Computed mean nearest-neighbour distance, bulk modulus and Debye temperature for crystals of space group Amm2 that contain tin

With PBEsol in VASP 6.6.1, the mean nearest-neighbour distance, bulk modulus and Debye temperature were calculated for 6 crystals of space group Amm2 that contain tin. The table collects the results.

```
crystal	mean nearest-neighbour distance (Å)	bulk modulus (GPa)	elastic Debye temperature (K)
Si5Ge2Sn	2.397	76.97	420
BaTi2SnO6	1.991	76.97	410
Si5GeSn2	2.422	73.11	385
BaSn2PbO6	2.170	136.91	422
SnPbSb2Cl2O4	2.378	57.63	260
Si7Sn	2.379	83.16	494
```

At the top end of the Debye temperature range stands Si7Sn with 494 K. The bottom end is SnPbSb2Cl2O4 with 260 K. A higher bulk modulus usually goes with a higher Debye temperature in this table, with some exceptions. One exception is BaSn2PbO6: its bulk modulus is higher than that of Si7Sn (136.91 GPa against 83.16 GPa), yet its Debye temperature is lower, at 422 K against 494 K. The 3 crystals that contain oxygen have a mean Debye temperature of 364 K. For the others, the mean is 433 K.

As with any set of calculations of this kind, it remains open whether every crystal can be made. Some are known only on paper.